### Calculated electron affinity, surface energy and mean nearest-neighbour distance of films that contain aluminium

Here we look at 9 films that contain aluminium. Their electron affinity, surface energy and mean nearest-neighbour distance, as listed below, are results of calculations with r2SCAN, performed in VASP 6.6.1.

| crystal | crystal structure | film | electron affinity (eV) | surface energy (J/m²) | mean nearest-neighbour distance (Å) |
|---|---|---|---|---|---|
| Al3GaInP5(11-20) | R3m | 7.8 Å | 4.1 | 0.9 | 2.3484 |
| YAl2GaN4(010) | C2/m | 7.7 Å | 4.1 | 2.3 | 2.0020 |
| Al3Ga2Sb4P(11-20) | R3m | 8.5 Å | 4.0 | 0.6 | 2.5559 |
| AlSb(11-20) | wurtzite | 4.4 Å | 3.8 | 0.5 | 2.6182 |
| Al2GaInSb4(010) | Cm | 4.4 Å | 3.7 | 0.5 | 2.6402 |
| AlGa4As5(100) | Imm2 | 4.0 Å | 3.6 | 0.6 | 2.3881 |
| AlBPN(11-20) | P3m1 | 9.5 Å | 3.2 | 1.4 | 1.7172 |
| AlCuS2(110) | I-42d | 3.7 Å | 3.0 | 0.5 | 2.2037 |
| CaLaAlO4(100) | I4mm | 5.6 Å | 1.6 | 1.6 | 2.0119 |

There is a general tendency for the surface energy to be lower where the mean nearest-neighbour distance is larger. The tendency does not hold for every pair. Compare Al3Ga2Sb4P(11-20) and AlCuS2(110): Al3Ga2Sb4P(11-20) has the larger mean nearest-neighbour distance (2.5559 Å against 2.2037 Å), while its surface energy is higher (0.6 J/m² against 0.5 J/m²). The 3 crystals that contain antimony have a mean surface energy of 0.5 J/m², while the others have a mean of 1.2 J/m².